This table holds mean nearest-neighbour distance, lattice parameter b and lattice parameter c for 7 crystals of space group P1 that contain selenium. The values come from HSE06+D3 calculations run in VASP.

```
crystal         mean nearest-neighbour distance (Å)    b (Å)   c (Å)
ZrSeS                                          2.59   6.4339   7.192
AlIn2Se3                                       2.49   6.7936   8.825
BiSb5Te3Se4S2                                  2.72   7.0773  10.246
Bi3Sb3Te3Se4S2                                 2.78   7.1499  10.231
AlIn3Se4                                       2.52   7.8970   8.849
P4SeS5                                         2.13  10.1025  10.719
P8Se11S                                        2.25  10.2633  11.240
```

P8Se11S tops the table in lattice parameter b with 10.2633 Å, while ZrSeS comes last with 6.4339 Å. In most pairs, the crystal with the larger lattice parameter b also has the larger lattice parameter c. Compare AlIn3Se4 with BiSb5Te3Se4S2. With 7.8970 Å, AlIn3Se4 has a larger lattice parameter b than BiSb5Te3Se4S2 (7.0773 Å), and still its lattice parameter c of 8.849 Å is smaller than that of BiSb5Te3Se4S2, which is 10.246 Å.